**Crystals that contain potassium: band gaps**

Values of band gaps were computed with HSE06@PBE in GPAW for 11 crystals that contain potassium. They are listed below. All structures used here had previously been relaxed with PBEsol. The column of mean atomic mass is derived from the formula of each crystal rather than calculated.

| crystal | structure | mean atomic mass (u) | band gap (eV) |
|---|---|---|---|
| KC | I4_1/acd | 25.55 | 4.479 |
| K3Li3AsP | R3m | 30.50 | 1.800 |
| K3AuH4O4 | Imm2 | 31.86 | 1.421 |
| K3TaNb2O9 | Cmmm | 41.87 | 3.582 |
| KAuF6 | R-3m | 43.76 | 4.421 |
| K4BeAs2 | R-3m | 45.04 | 1.585 |
| K4TaInCl12 | R-3m | 48.75 | 3.253 |
| Cs2KYCl6 | Fm-3m | 60.65 | 6.592 |
| K2PdBr4 | P4/mmm | 72.03 | 2.580 |
| KLaAu4O8 | I-4 | 78.13 | 3.212 |
| K2GaTlBr6 | Fm-3m | 83.17 | 1.748 |

Comparing the band gap with the mean atomic mass for these crystals gives no clear relation. For K4TaInCl12 and KLaAu4O8, the band gap is nearly the same (3.253 eV, 3.212 eV), whereas the mean atomic mass is 48.75 u for K4TaInCl12 and 78.13 u for KLaAu4O8.